## Table of crystals that contain indium with their mean nearest-neighbour distance, density of states near the Fermi level and Fermi velocity

For 7 crystals that contain indium, the table gives the mean nearest-neighbour distance, density of states near the Fermi level and Fermi velocity that PBEsol calculations in Quantum ESPRESSO yield. We take the mean atomic mass from the chemical formula. No calculation is needed for it.

| crystal | structure | mean nearest-neighbour distance (Å) | DOS within 0.2 eV of the Fermi level (states/eV per atom) | mean Fermi velocity (×10⁵ m/s) | mean atomic mass (u) |
|---|---|---|---|---|---|
| In2CO | P3m1 | 2.181 | 0.2 | 4.3 | 64.41 |
| ZnIn2Pd | Pmm2 | 2.756 | 0.3 | 8.7 | 100.36 |
| InPtSn | half-Heusler | 2.774 | 0.3 | 10.5 | 142.87 |
| TaInSe2 | P-6m2 | 2.665 | 0.4 | 4.5 | 113.43 |
| InSn | R-3m | 3.289 | 0.5 | 13.3 | 116.76 |
| In2NiSn | Heusler | 2.990 | 0.6 | 6.0 | 101.76 |
| HfIn | CsCl type | 3.020 | 1.3 | 3.8 | 146.66 |

- The smallest mean nearest-neighbour distance belongs to In2CO (2.181 Å), the largest mean nearest-neighbour distance to InSn (3.289 Å).
- When we move to crystals whose density of states near the Fermi level is higher, the mean nearest-neighbour distance mostly becomes larger too.
- The tendency does not hold for TaInSe2 and InPtSn. Although TaInSe2 has a higher density of states near the Fermi level (0.4 states/eV per atom against 0.3 states/eV per atom), its mean nearest-neighbour distance is smaller than that of InPtSn (2.665 Å against 2.774 Å).